Table of distance to the site's neighbours and change in volume per atom for lanthanum-doped crystals

Calculated distance to the site's neighbours and change in volume per atom are given here for 10 lanthanum-doped crystals. The method is SevenNet-l3i5, and the program is SevenNet.

```
crystal      crystal structure                                                               defect  mean distance to neighbours (Å)  change in volume (%)
BaMg2Zn2Si3              P-4m2                                           La-doped, cell of 32 atoms                             3.40                  -1.9
YMg                  CsCl type                                           La-doped, cell of 32 atoms                             3.34                   0.8
Ca2Ge                   I4/mmm  La-doped, +1.5% biaxial strain in the (001) plane, cell of 24 atoms                             3.13                   0.4
Lu2Al8Co                P4/mmm                                           La-doped, cell of 33 atoms                             3.05                   2.3
BaTiO3                     R3m   La-doped, −1% biaxial strain in the (0001) plane, cell of 35 atoms                             2.79                  -1.0
CaH2CClO3                 C2/m                                           La-doped, cell of 32 atoms                             2.56                   3.5
ScTaO4                    C2/c                                           La-doped, cell of 24 atoms                             2.45                   5.7
Y2O3                      R-3c                                           La-doped, cell of 30 atoms                             2.44                   1.4
HfNb3O6                    R-3                                           La-doped, cell of 40 atoms                             2.36                   2.8
WO3                     P4/nmm                                           La-doped, cell of 32 atoms                             2.33                   2.8
```

The distance to the site's neighbours ranges from 2.33 Å for La-doped WO3 to 3.40 Å for La-doped BaMg2Zn2Si3. Crystals with a larger distance to the site's neighbours mostly have a smaller change in volume per atom. The rule has exceptions. The tendency fails for La-doped ScTaO4 and La-doped WO3. The distance to the site's neighbours is 2.45 Å for La-doped ScTaO4 and 2.33 Å for La-doped WO3. The change in volume per atom is 5.7 % for La-doped ScTaO4 and 2.8 % for La-doped WO3, so that of La-doped ScTaO4 is larger. The crystals La-doped ScTaO4 and La-doped Y2O3 have nearly the same distance to the site's neighbours, 2.45 Å and 2.44 Å. Their change in volume per atom differs clearly, with 5.7 % for La-doped ScTaO4 and 1.4 % for La-doped Y2O3.